Below are 13 crystals of space group P-3m1. For each one, the table shows the Drude plasma energy and formation energy that come out of our PBEsol calculations in the unnamed code.

```
crystal,Drude plasma energy (eV),formation energy (eV/atom)
Y3Sb2S,3.35,-1.487
Ir3Si2,6.38,-0.647
SrAl2Ga2,4.88,-0.182
LaAl2As2,5.15,-0.575
Sc3Sb2S,3.29,-1.290
Ti3C2,3.11,-0.814
In3Ag,8.93,0.037
CuAgSn2,7.47,-0.036
LaAl2Sb2,4.86,-0.348
KTiS2,3.07,-1.403
AlCu2Ru,5.73,0.098
Zr2CN,4.39,-1.299
AuRhSn2,6.78,-0.371
```

The table shows a clear tendency. Crystals whose Drude plasma energy is higher mostly have a formation energy that is higher too. Compare Ir3Si2 with SrAl2Ga2. With 6.38 eV against 4.88 eV, Ir3Si2 has the higher Drude plasma energy, yet its formation energy of -0.647 eV/atom comes out lower than the -0.182 eV/atom we find for SrAl2Ga2. If we scan the formation energy column, AlCu2Ru comes out on top and Y3Sb2S ends up at the bottom. If we split the table, the 3 crystals that contain sulfur average -1.393 eV/atom in formation energy, while the rest average -0.414 eV/atom.